**Calculated formation energy and volume per atom of crystals that contain nickel**

The values in this table are calculated formation energy and volume per atom for 15 crystals that contain nickel, obtained with PBE as implemented in VASP 6.6.1. No calculation is needed for the mean atomic mass, which follows from the formula.

```
crystal       structure  mean atomic mass (u)  formation energy (eV/atom)  volume per atom (Å³)
Ni3Pt5Si6Ge2         Pm                    92                       −0.54                  14.6
Zn7Ni9Sb8         Fm-3m                    82                       −0.19                  16.8
Nb4Zn5Ni3      P6_3/mmc                    73                       −0.14                  14.3
CoNi2PtSi4           Pm                    60                       −0.56                  12.9
TbNiAs2          P4/nmm                    92                       −0.88                  18.5
LaGaNi2Si          I4mm                    71                       −0.66                  17.3
Zr6Co6Ni17        Fm-3m                    65                       −0.31                  13.0
GaNi3Sn            R-3m                    73                       −0.29                  14.4
Pr2MgNi9            R3m                    70                       −0.28                  14.4
Y3Ni4Ge6         P2_1/m                    72                       −0.70                  17.1
PrNi2Hg            Pnma                   115                       −0.17                  19.6
Ni7RuSi4          P-3m1                    52                       −0.50                  11.3
HoNiCu5            Pnma                    77                       −0.17                  14.1
MnFeNi             Fmm2                    56                        0.02                  11.1
FeNi2PO6             R3                    30                       −1.22                   9.1
```

Of all entries, PrNi2Hg has the largest volume per atom (19.6 Å³) and FeNi2PO6 the smallest (9.1 Å³). The mean atomic mass and the volume per atom tend to rise together: a higher mean atomic mass usually goes with a larger volume per atom. The tendency does not hold for HoNiCu5 and LaGaNi2Si. Although the mean atomic mass of HoNiCu5, 77 u, is higher than that of LaGaNi2Si, 71 u, its volume per atom of 14.1 Å³ is smaller than the 17.3 Å³ of LaGaNi2Si.